Computed formation energy and density for crystals that contain arsenic

The table lists the calculated formation energy and density of 14 crystals that contain arsenic, obtained with PW91 in SIESTA.

| crystal | formation energy (eV/atom) | density (g/cm³) |
|---|---|---|
| Al7As2P3N2 (Imm2) | -0.67 | 3.0 |
| Al4Ga3As2P5 (R3m) | -0.54 | 3.4 |
| Ga3AsP2 (Imm2) | -0.40 | 4.3 |
| BaMoAs2O8 (C2/m) | -1.66 | 4.5 |
| AlInSbAs (P3m1) | -0.26 | 4.7 |
| Ga7As2P3N2 (Imm2) | -0.28 | 4.7 |
| AlIn4As5 (I-4) | -0.32 | 5.0 |
| Ga3In2As5 (R3m) | -0.30 | 5.1 |
| In4As3P (Cm) | -0.25 | 5.1 |
| In7As2P3N2 (Imm2) | -0.08 | 5.3 |
| In5Sb4As (R3m) | -0.15 | 5.3 |
| Cu2AuAsS4 (P-42m) | -0.10 | 5.3 |
| In3BiAsP (Pm) | -0.10 | 5.7 |
| Cu2AuAsTe4 (P-42m) | 0.15 | 6.5 |

Among these crystals, Cu2AuAsTe4 has the highest formation energy, at 0.15 eV/atom, and BaMoAs2O8 the lowest formation energy, at -1.66 eV/atom. In general, the density is higher for crystals whose formation energy is higher. One exception is Al4Ga3As2P5, whose formation energy (-0.54 eV/atom) is higher than that of BaMoAs2O8 (-1.66 eV/atom) while its density (3.4 g/cm³) is lower than that of BaMoAs2O8 (4.5 g/cm³). AlInSbAs and Ga3In2As5 also run counter to the trend, with formation energy values of -0.26 eV/atom and -0.30 eV/atom but density values of 4.7 g/cm³ and 5.1 g/cm³, respectively, i.e., a higher formation energy but a lower density for AlInSbAs. In the series Al7As2P3N2 -0.67 eV/atom, Ga7As2P3N2 -0.28 eV/atom, In7As2P3N2 -0.08 eV/atom, one element moves down its group and the formation energy increases at each step.